**Computed volume per atom, minimum direct gap and formation energy across crystals that contain aluminium**

The table below lists the volume per atom, minimum direct gap and formation energy of 15 crystals that contain aluminium, all calculated with TM in VASP.

```
crystal               volume per atom (Å³)  minimum direct gap (eV)  formation energy (eV/atom)
Al2O3 (R3m)                            9.1                     4.23                      -3.032
ScAl2N3 (Immm)                         9.4                     2.32                      -1.455
LiAlC (half-Heusler)                   9.6                     3.35                      -0.150
AlSiCN (P3m1)                         10.3                     4.29                      -0.858
Sc2AlInN4 (Cmmm)                      11.0                     1.00                      -1.203
ScAl5N6 (P3m1)                        11.0                     2.92                      -1.422
Al4SeC2S (I-4)                        15.6                     1.46                      -0.498
MgZrAlIr (F-43m)                      16.4                     1.50                      -0.624
Al2AsP (R3m)                          21.4                     2.22                      -0.459
Al2GaAs2P (Imm2)                      21.7                     1.71                      -0.398
Al2Se2S (Cm)                          23.2                     1.39                      -0.895
Al2GaSb2P (Imm2)                      25.6                     0.71                      -0.148
AlSb (wurtzite)                       29.0                     1.19                      -0.036
AlSb (zinc blende)                    29.0                     1.92                      -0.042
AlSb (P4_2/mnm)                       30.5                     1.00                       0.037
```

Where the volume per atom is larger, the minimum direct gap is mostly smaller. Not every pair fits. With a volume per atom of 29.0 Å³, AlSb (zinc blende) is ahead of Sc2AlInN4 at 11.0 Å³, but its minimum direct gap of 1.92 eV is larger than the 1.00 eV of Sc2AlInN4. Looking at minimum direct gap alone, AlSiCN leads with 4.29 eV, and Al2GaSb2P trails with 0.71 eV. For minimum direct gap, the 4 crystals that contain antimony average 1.21 eV, against 2.40 eV for the others.